Below are 11 aluminium-doped crystals that contain tin. For each, the substitution energy, density of states near the Fermi level and distance to the site's neighbours were calculated with r2SCAN, using the unnamed plane-wave code.

```
crystal	crystal structure	defect	substitution energy (eV)	DOS within 0.4 eV of the Fermi level (states/eV per atom)	mean distance to neighbours (Å)
Si2GeSnC2	P3m1	Al-doped, cell of 36 atoms	0.0	0.09	1.97
GeSn2C	Cm	Al-doped, cell of 36 atoms	-0.9	0.08	2.01
Si3Ge2SnC2	P3m1	Al-doped, cell of 32 atoms	-1.6	0.07	2.29
Ge7Sn	Amm2	Al-doped, cell of 32 atoms	-0.1	0.11	2.45
Si5GeSnC	Cm	Al-doped, cell of 32 atoms	0.1	0.11	2.47
SiSn	Cm	Al-doped, cell of 32 atoms	-0.1	0.11	2.62
Si2Ge3Sn5	R3m	Al-doped, cell of 30 atoms	0.0	0.10	2.63
Ni4CuAuSn2	R-3m	Al-doped, cell of 32 atoms	-0.9	0.52	2.73
ScAgSn	P-62m	Al-doped, cell of 27 atoms	0.1	0.29	2.77
GeSn2Te4	P-1	Al-doped, cell of 35 atoms	-0.4	0.35	2.89
Ba5Ga5Sn	P-6m2	Al-doped, cell of 44 atoms	2.0	0.42	3.52
```

The distance to the site's neighbours reaches its maximum for Al-doped Ba5Ga5Sn and its minimum for Al-doped Si2GeSnC2. The two values are 3.52 Å and 1.97 Å. Crystals with a larger distance to the site's neighbours tend to have a higher density of states near the Fermi level as well. The rule is not strict. Compare Al-doped Si3Ge2SnC2 and Al-doped Si2GeSnC2. The distance to the site's neighbours of Al-doped Si3Ge2SnC2 is larger, at 2.29 Å against 1.97 Å. Yet its density of states near the Fermi level is lower: 0.07 states/eV per atom against 0.09 states/eV per atom. Another exception appears when Al-doped Si2Ge3Sn5 is compared with Al-doped Ge7Sn. Al-doped Si2Ge3Sn5 has a larger distance to the site's neighbours (2.63 Å against 2.45 Å). Its density of states near the Fermi level is still lower (0.10 states/eV per atom against 0.11 states/eV per atom).

The defect energies are for neutral defects. Atoms are taken to be exchanged with the pure elements.